In the table, calculated values of the electron affinity, minimum direct gap and surface energy are given for 18 films with (100) faces that contain sulfur. The calculations were performed with the unnamed code at the PBE level.

```
crystal         crystal structure    film  electron affinity (eV)  minimum direct gap (eV)  surface energy (J/m²)
AuPS4(100)                    I-4   6.6 Å                    5.12                    1.284                  -0.25
ZnHg2TeS2(100)               Imm2   4.3 Å                    3.93                    1.609                   0.11
Ag2S(100)                    Cmcm   9.2 Å                    3.94                    1.888                   0.14
Li3PSe2S2(100)            P-42_1m   6.2 Å                    3.46                    2.508                   0.19
SnPb4S5(100)               I4/mmm   8.5 Å                    3.30                    1.245                   0.22
Sc4Se2SO3(100)                 C2   4.4 Å                    3.65                    1.767                   0.25
Cd5Se4S(100)                 Imm2   8.7 Å                    4.37                    1.410                   0.27
ZnCd2Se2S(100)              I-4m2   8.4 Å                    4.25                    1.490                   0.30
NaLuSeS(100)               I4_1md  11.2 Å                    2.83                    2.303                   0.31
GaCuS2(100)                Pmn2_1   5.7 Å                    4.34                    0.995                   0.31
CdSO4(100)                 Pmn2_1  16.4 Å                    4.82                    3.079                   0.31
CuAsS(100)                   Pnma  11.4 Å                    4.17                    0.224                   0.33
BaLi2GeS4(100)              I-42m  16.7 Å                    4.02                    2.095                   0.41
Mg5TeSe3S(100)               Imm2   6.4 Å                    3.35                    2.005                   0.44
TiS2(100)                  Pca2_1  12.2 Å                    3.99                    0.760                   0.65
La4S3N2(100)                 Pnnm   6.8 Å                    3.19                    1.977                   0.66
ZrSO(100)                  P4/nmm   9.0 Å                    4.34                    1.597                   0.73
LaAgSO(100)                P4/nmm  16.4 Å                    2.89                    1.117                   0.78
```

No systematic dependence of the minimum direct gap on the electron affinity can be discerned from these data.